Point defects in crystals that contain silicon: calculated density of states near the Fermi level, change in volume per atom and distance to the site's neighbours

The table lists the density of states near the Fermi level, change in volume per atom and distance to the site's neighbours of 16 point defects in crystals that contain silicon. We calculate all values with LDA in GPAW 26.7.0.

\begin{tabular}{lrrrrr}
\hline
crystal & crystal structure & defect & DOS within 0.4 eV of the Fermi level (states/eV per atom) & change in volume (\%) & mean distance to neighbours (Å) \\
\hline
MoSiGe & Pmn2\_1 & 25\% W & 0.12 & 0.15 & 2.613 \\
Si4Ge3C & P-43m & Bi-doped, cell of 64 atoms & 0.12 & 1.16 & 2.579 \\
SiGe7 & R3 & B-doped, cell of 32 atoms & 0.16 & -2.78 & 2.109 \\
WMoSi3Ge & P4mm & Nb-doped, cell of 24 atoms & 0.20 & 0.97 & 2.623 \\
NiSi2 & fluorite & Mn-doped, cell of 24 atoms & 0.23 & -1.07 & 2.272 \\
WSi2 & I4/mmm & 20\% Ti & 0.27 & 0.46 & 2.589 \\
PdPtSi2 & Pmc2\_1 & 25\% As, +2.4\% biaxial strain in the (010) plane & 0.32 & 2.03 & 2.674 \\
BaSi2 & CdI2 type & 16.7\% Na & 0.32 & -0.96 & 3.190 \\
Ta5Si3 & I4/mcm & 10\% Nb & 0.37 & 0.11 & 2.531 \\
Zr5SiSb3 & P6\_3/mcm & 16.7\% Sn & 0.44 & 0.17 & 3.144 \\
MoSiC2 & P6\_3mc & 25\% Nb & 0.44 & 1.31 & 2.048 \\
Ti2PtIrSi4 & Pm & 25\% Hf, +1.5\% biaxial strain in the (100) plane & 0.44 & 1.65 & 2.824 \\
PtSi & Pnma & 25\% Zr & 0.47 & 6.72 & 2.757 \\
TiSi & Pnma & 25\% Bi & 0.54 & 12.28 & 2.794 \\
TiMoSi2 & Pmn2\_1 & 25\% Zr & 0.57 & 2.68 & 2.669 \\
Y2Ti2SiGe & P4mm & Sn-doped, cell of 24 atoms & 1.07 & 1.72 & 2.925 \\
\hline
\end{tabular}

Averaged over the 4 crystals that contain titanium, the density of states near the Fermi level is 0.66 states/eV per atom. The other crystals give a mean of 0.29 states/eV per atom. The density of states near the Fermi level and the change in volume per atom follow a common trend: where the density of states near the Fermi level is higher, the change in volume per atom is usually larger too. One exception is BaSi2 with 16.7% Na: its density of states near the Fermi level is higher than that of Bi-doped Si4Ge3C (0.32 states/eV per atom against 0.12 states/eV per atom), yet its change in volume per atom is smaller (-0.96 % against 1.16 %).